Cadmium vacancies: outward shift of the neighbours, maximum shift of a host atom and defect formation energy

This brief covers 9 cadmium vacancies. Their outward shift of the neighbours, maximum shift of a host atom and defect formation energy were calculated with r2SCAN, run in the unnamed plane-wave code.

```
crystal,crystal structure,defect,mean outward shift of neighbours (Å),max. shift of a host atom (Å),defect formation energy (eV)
CdPbAs2,I-42d,"Cd vacancy, cell of 31 atoms",-0.36,0.4,2.38
Cd4Hg2Se5S,Cm,"Cd vacancy (site 1 of 4), cell of 35 atoms",-0.22,0.3,3.47
CdHg2Te2Se,P3m1,"Cd vacancy, cell of 23 atoms",-0.12,0.3,2.64
ZnCd3S4,P-42m,"Cd vacancy (site 2 of 2), −0.5% biaxial strain in the (001) plane, cell of 31 atoms",-0.11,0.2,4.40
ZnCd5Se2S4,Cm,"Cd vacancy (site 4 of 5), cell of 23 atoms",-0.10,0.2,4.26
Cd4SeS3,Pmm2,"Cd vacancy (next to 4 S), cell of 31 atoms",-0.06,0.1,4.53
ZnCdSn2O6,R3,"Cd vacancy, cell of 39 atoms",0.07,0.2,6.47
CdPtF6,R-3,"Cd vacancy, cell of 31 atoms",0.09,0.1,7.01
ZnCd5Te5S,P3m1,"Cd vacancy (site 4 of 5), cell of 35 atoms",0.09,0.4,3.25
```

As a tendency, a larger outward shift of the neighbours goes with a higher defect formation energy. Compare the Cd vacancy in ZnCd5Te5S with the Cd vacancy in ZnCd3S4: the outward shift of the neighbours is 0.09 Å against -0.11 Å, so larger for the Cd vacancy in ZnCd5Te5S, while the defect formation energy of the Cd vacancy in ZnCd5Te5S is lower, 3.25 eV against 4.40 eV.